## Maximum gap near the Fermi level, substitution energy and change in volume per atom for a set of bromine-doped crystals

The table below lists the maximum gap near the Fermi level, substitution energy and change in volume per atom of 10 bromine-doped crystals, all calculated with LDA in CP2K.

| crystal | crystal structure | defect | max. gap near the Fermi level (eV) | substitution energy (eV) | change in volume (%) |
|---|---|---|---|---|---|
| ZrSeS | C2/m | Br-doped, cell of 36 atoms | 0.36 | -0.190 | 0.8 |
| PbSb2Te4 | R-3m | Br-doped, cell of 28 atoms | 0.21 | -0.374 | 0.2 |
| SiPCl | Cc | Br-doped, cell of 30 atoms | 0.51 | 0.337 | 0.6 |
| ZnS | P6_3mc | Br-doped, cell of 32 atoms | 1.95 | 2.028 | 2.6 |
| Mo4Te5S3 | Pm | Br-doped, cell of 24 atoms | 0.30 | 1.343 | 0.7 |
| MoTeSe | P-6m2 | Br-doped, cell of 24 atoms | 0.39 | 0.771 | 0.6 |
| TiSnS4 | P-3m1 | Br-doped, −1.2% biaxial strain in the (0001) plane, cell of 24 atoms | 0.29 | -0.574 | 1.5 |
| Cu3TeS3Cl | R3m | Br-doped, cell of 32 atoms | 0.59 | 0.301 | 0.7 |
| BiSbTe2Se | R3m | Br-doped, cell of 30 atoms | 0.21 | -0.498 | 0.1 |
| Sb2Te2Se | P-1 | Br-doped, cell of 30 atoms | 0.24 | -0.337 | 1.1 |

As a general trend, a crystal with a larger maximum gap near the Fermi level tends to have a higher substitution energy too. Compare Br-doped Cu3TeS3Cl with Br-doped Mo4Te5S3. The maximum gap near the Fermi level is 0.59 eV for Br-doped Cu3TeS3Cl and 0.30 eV for Br-doped Mo4Te5S3, so Br-doped Cu3TeS3Cl has the larger maximum gap near the Fermi level, but its substitution energy is lower: 0.301 eV against 1.343 eV. Another counter-example is given by Br-doped TiSnS4 and Br-doped PbSb2Te4. Although Br-doped TiSnS4 has a larger maximum gap near the Fermi level (0.29 eV, against 0.21 eV for Br-doped PbSb2Te4), its substitution energy of -0.574 eV is lower than the -0.374 eV found for Br-doped PbSb2Te4. Averaged over the 6 crystals that contain tellurium, the maximum gap near the Fermi level is 0.32 eV. For the remaining crystals it is 0.78 eV.

The energies below are for neutral defects, where atoms are exchanged with the pure elements.